Crystals of space group I-42m that contain oxygen: effective electron mass and lattice parameter c

Below are the effective electron mass and lattice parameter c of 11 crystals of space group I-42m that contain oxygen. All values were calculated with PBEsol using CP2K 2026.2.

```
crystal	electron mass (mₑ)	c (Å)
NaLaHf2O6	0.914	8.208
Li3NbO8	0.863	7.984
HfSn3O8	0.202	10.824
Rb2KNbO8	2.220	7.826
Na3NbO8	2.226	7.745
NaLaSn2O6	0.268	8.326
KHf2BiO6	0.398	8.278
Cs3NbO8	1.687	8.303
Rb2KTaO8	1.434	7.836
Zr3HfO8	0.781	10.364
KPb2BiO6	0.990	8.789
```

Where the effective electron mass is larger, the lattice parameter c is usually smaller. Compare Cs3NbO8 with Li3NbO8. The effective electron mass is larger for Cs3NbO8 (1.687 mₑ against 0.863 mₑ), but the lattice parameter c of Cs3NbO8 is larger (8.303 Å against 7.984 Å). Of the crystals in the table, HfSn3O8 has the largest lattice parameter c, at 10.824 Å, and Na3NbO8 the smallest, at 7.745 Å.